# Overview of density and volume per atom for crystals that contain strontium

The table below lists the density and volume per atom of 8 crystals that contain strontium, all calculated with PET-MAD-S 1.6+D3(BJ) in UPET.

| crystal | structure | density (g/cm³) | volume per atom (Å³) |
|---|---|---|---|
| SrSnO3 | I4/mcm | 6.43 | 13.13 |
| Rb2SrSnIBr5 | Pmmm | 3.62 | 41.47 |
| Sr2GaSbO6 | Fm-3m | 6.34 | 12.12 |
| SrSnO3 | cubic perovskite | 6.36 | 13.28 |
| SrClF | P4/nmm | 4.02 | 19.56 |
| SrHfO3 | Pnma | 7.71 | 13.53 |
| SrIn2P2 | P6_3/mmc | 4.85 | 25.96 |
| SrZrO3 | cubic perovskite | 5.34 | 14.11 |

In terms of volume per atom, Sr2GaSbO6 sits at the low end with 12.12 Å³ and Rb2SrSnIBr5 at the high end with 41.47 Å³. On the whole, the volume per atom and the density move in opposite directions: a larger volume per atom tends to come with a lower density. SrHfO3 and Sr2GaSbO6 do not follow this. The volume per atom of SrHfO3 is larger (13.53 Å³ versus 12.12 Å³), but its density of 7.71 g/cm³ is higher than the 6.34 g/cm³ of Sr2GaSbO6. With a mean atomic mass of 63 u against 46 u for Sr2GaSbO6, the atoms of SrHfO3 are heavy enough to make it the denser of the two, despite the larger volume per atom of SrHfO3. Averaged over the 5 crystals that contain oxygen, the volume per atom is 13.23 Å³. For the rest it is 29.00 Å³.